The table lists the distance to the site's neighbours, change in volume per atom and substitution energy of 6 point defects in crystals that contain selenium, as calculated at the N12 level with VASP.

```json
[
  {"crystal": "ZnCd5Se2S4", "crystal structure": "Cm", "defect": "Cl-doped, cell of 24 atoms", "mean distance to neighbours (Å)": 2.7511, "change in volume (%)": 2.830, "substitution energy (eV)": 0.641},
  {"crystal": "Cu2ZnSnSe4", "crystal structure": "I-42m", "defect": "Li-doped, cell of 40 atoms", "mean distance to neighbours (Å)": 2.4895, "change in volume (%)": 0.499, "substitution energy (eV)": -1.456},
  {"crystal": "Ga2CuAsSe2", "crystal structure": "I-4m2", "defect": "Ge-doped, cell of 54 atoms", "mean distance to neighbours (Å)": 2.3860, "change in volume (%)": -0.044, "substitution energy (eV)": 1.002},
  {"crystal": "Cu2HgSnSe4", "crystal structure": "I-42m", "defect": "In-doped, cell of 40 atoms", "mean distance to neighbours (Å)": 2.5925, "change in volume (%)": -0.193, "substitution energy (eV)": -0.018},
  {"crystal": "ScInSe2", "crystal structure": "R3m", "defect": "P-doped, cell of 28 atoms", "mean distance to neighbours (Å)": 2.5997, "change in volume (%)": -0.814, "substitution energy (eV)": 1.359},
  {"crystal": "Cu2GeSe2S", "crystal structure": "Cmc2_1", "defect": "N-doped, cell of 36 atoms", "mean distance to neighbours (Å)": 1.9459, "change in volume (%)": -2.994, "substitution energy (eV)": 1.484}
]
```

A tendency is observed for the change in volume per atom to be smaller where the substitution energy is higher. A departure from this tendency is seen for Cl-doped ZnCd5Se2S4 and Li-doped Cu2ZnSnSe4. Although the substitution energy of Cl-doped ZnCd5Se2S4 (0.641 eV) is higher than that of Li-doped Cu2ZnSnSe4 (-1.456 eV), its change in volume per atom is larger, at 2.830 % against 0.499 %.

The defects are treated as neutral, and their energies refer to atoms exchanged with the pure elements.